For 8 crystals that contain zinc, the longitudinal speed of sound, transverse speed of sound, Young's modulus and minimum optical phonon frequency given below were obtained from PBE calculations performed with VASP 6.6.1.

| crystal | longitudinal speed of sound (km/s) | transverse speed of sound (km/s) | Young's modulus (GPa) | min. optical phonon at Γ (cm⁻¹) |
|---|---|---|---|---|
| ZnPtSn2 (P-3m1) | 3.2 | 1.49 | 58 | 74 |
| Zn5Te3Se2 (I-4m2) | 3.9 | 2.12 | 61 | 41 |
| Zn5TeSe3S (Imm2) | 4.3 | 2.30 | 69 | 44 |
| ZnNi2Re (Pmmm) | 5.0 | 2.49 | 201 | 93 |
| Zn2RhRu (Heusler) | 5.1 | 2.47 | 164 | 135 |
| MgZnCdO3 (Imm2) | 5.5 | 2.54 | 89 | 81 |
| Mg2ZnS3 (P3m1) | 5.8 | 2.94 | 61 | 66 |
| Mg3ZnO4 (R-3m) | 8.1 | 4.70 | 237 | 118 |

There is a tendency for the Young's modulus to increase along with the minimum optical phonon frequency: crystals with a higher minimum optical phonon frequency mostly have a higher Young's modulus. Not all crystals follow this pattern. The minimum optical phonon frequency is higher for ZnPtSn2 (74 cm⁻¹) than for Zn5TeSe3S (44 cm⁻¹), whereas the Young's modulus of ZnPtSn2 (58 GPa) is lower than that of Zn5TeSe3S (69 GPa). Among the crystals considered, Zn2RhRu has the highest minimum optical phonon frequency (135 cm⁻¹) and Zn5Te3Se2 the lowest (41 cm⁻¹).